## Table of Debye temperature, Young's modulus, formation energy and bulk modulus for crystals of space group Pmmm

The Debye temperature, Young's modulus, formation energy and bulk modulus shown here for 13 crystals of space group Pmmm come from PET-OMat-S calculations run in UPET 0.3.1.

| crystal | elastic Debye temperature (K) | Young's modulus (GPa) | formation energy (eV/atom) | bulk modulus (GPa) |
|---|---|---|---|---|
| Pb4TeSe2S | 177.0 | 55.77 | -0.51 | 44.4 |
| HfTaSi2 | 323.1 | 166.97 | -0.32 | 150.3 |
| Al4NiCu3 | 325.0 | 82.20 | -0.31 | 129.6 |
| InAu2Pd | 173.2 | 72.14 | -0.29 | 123.1 |
| Zn2NiCu | 319.1 | 111.46 | -0.17 | 128.9 |
| NiPtMo2 | 384.8 | 266.81 | -0.15 | 238.2 |
| Rb3NaH4 | 195.6 | 17.97 | -0.14 | 13.1 |
| ScCrH2 | 391.1 | 70.19 | -0.11 | 79.8 |
| Fe2Co3Ni2Pt | 426.8 | 233.34 | -0.09 | 180.0 |
| NiPtW2 | 303.6 | 234.30 | -0.06 | 256.9 |
| FeCo2Ni | 427.0 | 187.59 | 0.02 | 173.5 |
| MnCo3 | 534.0 | 255.67 | 0.05 | 103.4 |
| Co3Ni2IrRu2 | 451.3 | 293.36 | 0.12 | 212.7 |

The Young's modulus ranges from 17.97 GPa for Rb3NaH4 up to 293.36 GPa for Co3Ni2IrRu2. On the whole, a higher bulk modulus goes along with a higher Young's modulus in this table.

Compare HfTaSi2 with MnCo3. Although the bulk modulus of HfTaSi2 is higher (150.3 GPa against 103.4 GPa), its Young's modulus is lower, at 166.97 GPa against 255.67 GPa. The mean Young's modulus is 242.49 GPa across the 4 crystals that contain cobalt, compared with 119.76 GPa across the others.